I calculated the formation energy and volume per atom of 12 crystals that contain nitrogen with r2SCAN+D3(BJ), using the unnamed code, and the values are collected in the table below.

| crystal | formation energy (eV/atom) | volume per atom (Å³) |
|---|---|---|
| TeH4C9N2 (C2/m) | 0.136 | 10.9 |
| H2C9S2Br2N2 (P-1) | 0.075 | 14.4 |
| Ga2PN (Amm2) | 0.038 | 18.0 |
| CuH12C4Br2N20 (P4nc) | -0.036 | 10.6 |
| MoN (zinc blende) | -0.137 | 12.3 |
| AgCNO (Cm) | -0.269 | 13.8 |
| AlGa2BN4 (Pmm2) | -0.415 | 12.0 |
| AlB3AsN3 (Pmm2) | -0.449 | 11.9 |
| MoN (P6_3mc) | -0.568 | 9.9 |
| ZrMoN2 (P-3m1) | -1.003 | 11.0 |
| LiNbNCl (P-6m2) | -1.076 | 13.0 |
| Ti4BrN4Cl3 (Fmm2) | -1.818 | 17.0 |

- There is no pattern I can make out linking formation energy to volume per atom for these crystals.
- The volume per atom ranges from 9.9 Å³ for MoN (P6_3mc) up to 18.0 Å³ for Ga2PN.
- Among the 3 crystals that contain molybdenum, the mean volume per atom is 11.1 Å³, compared with 13.5 Å³ for the remaining ones.

One caveat: calculations of this sort cannot confirm that every crystal here can be made, and some are only known on paper.